Table: band gaps for crystals of three elements

I calculated the band gaps of 8 crystals of three elements with r2SCAN in VASP 6.6.1. The results are in the table. The geometries come from a prior relaxation with PBE. The mean atomic mass column comes from the formula, not from the calculations.

```
crystal,mean atomic mass (u),band gap (eV)
NaLiO (I4/mmm),15.3,2.01
NbNO (C2/m),41.0,1.92
Li2CS3 (C2/m),20.3,0.93
GeSn2N4 (P2_1/m),52.3,0.76
Fe2Pd9Pt (P4/mmm),105.4,0.00
Tl5AgSe3 (P-62m),151.9,0.00
Al2Cu2Ag (R3m),57.8,0.00
Ta3NbS10 (P4mm),68.3,0.00
```

There is a tendency for the mean atomic mass to be lower in crystals whose band gap is larger. Compare NbNO with Li2CS3: band gap 1.92 eV against 0.93 eV, mean atomic mass 41.0 u against 20.3 u. The band gap of NbNO is larger, and still its mean atomic mass is higher.